Calculated volume per atom and density of states near the Fermi level of crystals that contain hafnium

The table below lists the volume per atom and density of states near the Fermi level of 10 crystals that contain hafnium, calculated with r2SCAN in VASP. The mean atomic mass column is taken from the formula rather than from the calculations.

| crystal | volume per atom (Å³) | DOS within 0.2 eV of the Fermi level (states/eV per atom) | mean atomic mass (u) |
|---|---|---|---|
| HfTi3C4 (C2/m) | 10.777 | 0.127 | 46.27 |
| HfTi3C2N2 (Pmmm) | 10.451 | 0.275 | 46.77 |
| HfV3C4 (C2/m) | 9.821 | 0.490 | 47.42 |
| Hf3VC2N2 (R3m) | 11.242 | 0.334 | 79.81 |
| ZrHf3C4 (R-3m) | 12.598 | 0.120 | 84.34 |
| HfNi4Sn (F-43m) | 13.313 | 0.809 | 88.66 |
| Hf5CN4 (R-3m) | 11.684 | 0.294 | 96.05 |
| ZrHf3Si3Ge (Pm) | 17.298 | 0.257 | 97.95 |
| Hf2SiGe (C2/m) | 18.061 | 0.371 | 114.42 |
| HfRu3 (Cu3Au type) | 15.079 | 1.044 | 120.42 |

On the whole, the volume per atom tends to rise with the mean atomic mass. For HfV3C4 and HfTi3C4 the pattern is reversed: HfV3C4 has the higher mean atomic mass (47.42 u vs 46.27 u) but the smaller volume per atom (9.821 Å³ vs 10.777 Å³). The largest volume per atom in the table belongs to Hf2SiGe, at 18.061 Å³, and the smallest to HfV3C4, at 9.821 Å³. Hf5CN4 and ZrHf3Si3Ge have almost the same mean atomic mass (96.05 u and 97.95 u) but clearly different values of volume per atom (11.684 Å³ and 17.298 Å³).

Whether each of these crystals can be made is not something this type of calculation can establish, and some exist only on paper.